# Table of volumes per atom for crystals of space group P6_422

For 11 crystals of space group P6_422, we calculated the volumes per atom with MACE-MPA-0 in MACE 0.3.16, and the results are gathered in the table below. The mean atomic mass is simply worked out from the formula, so it is not a result of the calculations.

```
crystal  mean atomic mass (u)  volume per atom (Å³)
HgTe                      164                32.233
CdTe                      120                32.175
MgTe                       76                30.163
SnO2                       50                22.957
MoPb2                     170                22.556
MoSn2                     111                19.645
GeO2                       35                16.765
NbSi2                      50                14.680
SiO2                       20                13.984
LuPO4                      45                13.757
CrSi2                      36                11.896
```

The largest volume per atom in the table belongs to HgTe (32.233 Å³). The smallest volume per atom belongs to CrSi2 (11.896 Å³). There is a general tendency for the volume per atom to be larger in crystals whose mean atomic mass is higher. Compare MoPb2 with CdTe. Although the mean atomic mass of MoPb2 (170 u) is higher than that of CdTe (120 u), the volume per atom of MoPb2 (22.556 Å³) is smaller than that of CdTe (32.175 Å³). A similar case involves MoSn2 and SnO2. Comparing the two, MoSn2 has the higher mean atomic mass at 111 u, whereas SnO2 has 50 u. Even so, the volume per atom of MoSn2 is smaller than that of SnO2, 19.645 Å³ against 22.957 Å³. For SiO2 13.984 Å³, GeO2 16.765 Å³, SnO2 22.957 Å³, which differ only in one element from the same group, the volume per atom increases from each crystal to the next. For the 3 crystals that contain tellurium, the mean volume per atom comes to 31.524 Å³. The remaining crystals average 17.030 Å³.